For 17 crystals of two elements, the densities of states near the Fermi level were obtained from LDA calculations in FLEUR and are collected in the following table. All calculations were performed on geometries previously relaxed with PBE. The values of the mean atomic mass follow from the formula of each crystal and are not computed quantities.

| crystal | mean atomic mass (u) | DOS within 0.2 eV of the Fermi level (states/eV per atom) |
|---|---|---|
| Ag2Hg (P6_3/mmc) | 138.8 | 0.31 |
| Mg3Sn (Cu3Au type) | 47.9 | 0.41 |
| W3Mo2 (C2/m) | 148.7 | 0.55 |
| Cr3Si (Pm-3n) | 46.0 | 0.71 |
| NiSi (zinc blende) | 43.4 | 0.49 |
| RhRu2 (C2/c) | 101.7 | 0.92 |
| FeCo (CsCl type) | 57.4 | 0.86 |
| Ni2B (I4/mcm) | 42.7 | 0.62 |
| Ni3Sb (Pmmn) | 74.5 | 0.78 |
| Re5As4 (I4/m) | 136.7 | 0.67 |
| Ni3Sn4 (C2/m) | 93.0 | 0.44 |
| BaCu (P6_3/mmc) | 100.4 | 0.65 |
| Ti2Ga (P6_3/mmc) | 55.2 | 1.21 |
| NiGe (Pnma) | 65.7 | 0.30 |
| WSi2 (I4/mmm) | 80.0 | 0.09 |
| ScRh5 (P6/mmm) | 93.3 | 1.35 |
| In2Au3 (P-3m1) | 164.1 | 0.29 |

The density of states near the Fermi level does not vary in any systematic way with the mean atomic mass for these crystals. The lowest density of states near the Fermi level is obtained for WSi2, with 0.09 states/eV per atom, and the highest for ScRh5, with 1.35 states/eV per atom. The mean atomic mass of Ni3Sn4 and ScRh5 is almost the same (93.0 u and 93.3 u), but their density of states near the Fermi level differs clearly (0.44 states/eV per atom and 1.35 states/eV per atom).